# Calculated effective electron mass and minimum direct gap across crystals of three elements

For 9 crystals of three elements, we calculate the effective electron mass and minimum direct gap with SCAN, running the calculations in VASP, and collect the results in the table below. A prior relaxation with PBE+D3(BJ) fixes the crystal structures used here.

\begin{tabular}{lrrr}
\hline
crystal & structure & electron mass (mₑ) & minimum direct gap (eV) \\
\hline
MgSnO2 & Amm2 & 0.24 & 1.500 \\
MgSnO2 & P4mm & 0.50 & 2.304 \\
AgSbBr4 & P2/m & 0.64 & 1.583 \\
SiPbN2 & P3m1 & 0.55 & 1.397 \\
Al2PN & P-6m2 & 0.15 & 0.983 \\
Sn2BrN & Pmn2\_1 & 0.22 & 0.556 \\
CdSnO2 & P4mm & 0.38 & 1.277 \\
SiCO4 & Cmmm & 0.55 & 2.906 \\
ZnSnO2 & P4mm & 0.53 & 2.030 \\
\hline
\end{tabular}

Where the minimum direct gap is larger, the effective electron mass tends to be larger too. With a minimum direct gap of 2.304 eV, MgSnO2 (P4mm) outranks SiPbN2 at 1.397 eV. Its effective electron mass, however, comes out smaller: 0.50 mₑ for MgSnO2 (P4mm) against 0.55 mₑ for SiPbN2. The minimum direct gap ranges from 0.556 eV for Sn2BrN up to 2.906 eV for SiCO4.